Results for crystals with the wurtzite structure: minimum direct gaps

Values of minimum direct gaps were calculated for 11 crystals with the wurtzite structure using PBEsol in Elk and are tabulated here. The calculations use geometries relaxed earlier with PBE. No calculation is needed for the mean atomic mass, which is fixed by the formula.

| crystal | mean atomic mass (u) | minimum direct gap (eV) |
|---|---|---|
| InP | 72.90 | 0.4 |
| CuCl | 49.50 | 0.4 |
| AlSb | 74.37 | 0.9 |
| ZnTe | 96.49 | 1.0 |
| CuI | 95.22 | 1.0 |
| GaP | 50.35 | 1.2 |
| AlAs | 50.95 | 1.6 |
| GaN | 41.87 | 1.7 |
| ZnS | 48.72 | 1.9 |
| AlP | 28.98 | 2.3 |
| AlN | 20.49 | 3.9 |

For AlN 3.9 eV, AlP 2.3 eV, AlAs 1.6 eV, AlSb 0.9 eV, where only one element changes down a group, each step gives a smaller value of minimum direct gap. There is an inverse tendency: where the minimum direct gap is larger, the mean atomic mass is usually lower. The tendency does not hold for ZnTe and InP. Although ZnTe has a larger minimum direct gap (1.0 eV against 0.4 eV), its mean atomic mass is higher (96.49 u against 72.90 u).